Calculated lattice thermal conductivity at 300 K and shear modulus of crystals that contain oxygen

The following table holds calculated lattice thermal conductivity at 300 K and shear modulus for 9 crystals that contain oxygen. The calculations used PBEsol and were run in the unnamed plane-wave code.

| crystal | structure | lattice thermal conductivity at 300 K (W/(m K)) | shear modulus (GPa) |
|---|---|---|---|
| Ta2O5 | Pmmn | 11.95 | 59 |
| AlInO3 | R32 | 8.42 | 90 |
| Ga2O3 | C2/m | 16.17 | 73 |
| SbO2 | C2/c | 8.50 | 63 |
| Ga2O3 | R-3c | 14.56 | 96 |
| HfTiGe2O8 | I-4 | 5.17 | 79 |
| Zn2GaIn3O8 | R-3m | 13.39 | 64 |
| MgHfO3 | R3c | 11.08 | 91 |
| ScTaO4 | P2/c | 8.43 | 74 |

The lattice thermal conductivity at 300 K ranges from 5.17 W/(m K) for HfTiGe2O8 to 16.17 W/(m K) for Ga2O3 (C2/m). The table shows no clear relation between lattice thermal conductivity at 300 K and shear modulus. Similar lattice thermal conductivities at 300 K, 8.42 W/(m K) and 8.50 W/(m K), go with clearly different shear moduli in AlInO3 and SbO2: 90 GPa and 63 GPa. The 3 crystals that contain gallium have a mean lattice thermal conductivity at 300 K of 14.71 W/(m K), the others one of 8.93 W/(m K).